# Density and volume per atom of crystals of space group C2/m

Calculations with WC, run in SIESTA, provide the density and volume per atom of the 15 crystals of space group C2/m in the table below. The calculations do not produce the mean atomic mass. It follows from the formula.

| crystal | mean atomic mass (u) | density (g/cm³) | volume per atom (Å³) |
|---|---|---|---|
| LiO | 11 | 2.1 | 9.068 |
| SiGe3O8 | 31 | 5.6 | 9.210 |
| Sc5InN6 | 35 | 5.1 | 11.477 |
| KNbO3 | 36 | 3.8 | 15.703 |
| ZrTi2N3 | 38 | 6.1 | 10.332 |
| Ti4Mo3N7 | 41 | 7.1 | 9.667 |
| Ga2InCu3O6 | 45 | 6.3 | 11.919 |
| Al3Ag | 47 | 4.8 | 16.441 |
| ZnCuS2 | 48 | 5.0 | 16.117 |
| LaYN2 | 64 | 6.5 | 16.390 |
| ZrHfC2 | 73 | 9.7 | 12.571 |
| Ta3Nb2C5 | 79 | 11.8 | 11.090 |
| CdAuP3 | 80 | 6.7 | 19.881 |
| Co3Bi2P2 | 94 | 9.1 | 17.052 |
| Cs4NiPdSb4 | 118 | 5.4 | 36.587 |

The volume per atom ranges from 9.068 Å³ for LiO to 36.587 Å³ for Cs4NiPdSb4. Crystals with a higher mean atomic mass mostly have a larger volume per atom as well. The tendency does not hold for Ta3Nb2C5 and KNbO3. Although Ta3Nb2C5 has a higher mean atomic mass (79 u against 36 u), its volume per atom is smaller than that of KNbO3 (11.090 Å³ against 15.703 Å³).